This table contains 13 crystals of space group P-6. Their mean nearest-neighbour distance and density were not taken from experiment but calculated with LAK in VASP. Unlike the other columns, the mean atomic mass is determined by the composition alone and does not come from the calculations.

```
crystal   mean atomic mass (u)  mean nearest-neighbour distance (Å)  density (g/cm³)
HfWN2                     97.6                               2.1060           13.764
Ta5NbN6                   90.1                               2.0976           12.723
Ta2NbN3                   82.8                               2.0945           11.722
Ta2VN3                    75.8                               2.0652           11.446
ZrWN2                     75.8                               2.1176           10.441
NbMo2N3                   54.5                               2.0508            7.953
Zr6FeTeS                  84.8                               2.7419            6.859
Zr2NbN3                   52.9                               2.2066            6.829
NbV2N3                    39.5                               1.9762            6.313
LuYH6O6                   26.1                               1.1697            5.066
YInH6O6                   21.8                               1.1630            4.196
LaYH6O6                   23.6                               1.1865            4.073
YScH6O6                   16.9                               1.1615            3.400
```

Of all entries, Zr6FeTeS has the largest mean nearest-neighbour distance, at 2.7419 Å, and YScH6O6 the smallest, at 1.1615 Å. In general, a larger mean nearest-neighbour distance goes with a higher mean atomic mass in this table, although the relation does not hold for every pair. An exception to this tendency is Zr2NbN3: its mean nearest-neighbour distance is larger than that of Ta2NbN3 (2.2066 Å against 2.0945 Å), yet its mean atomic mass is lower (52.9 u against 82.8 u). It is not shown by calculations of this type that all of these crystals can be made. Some have so far only been described on paper.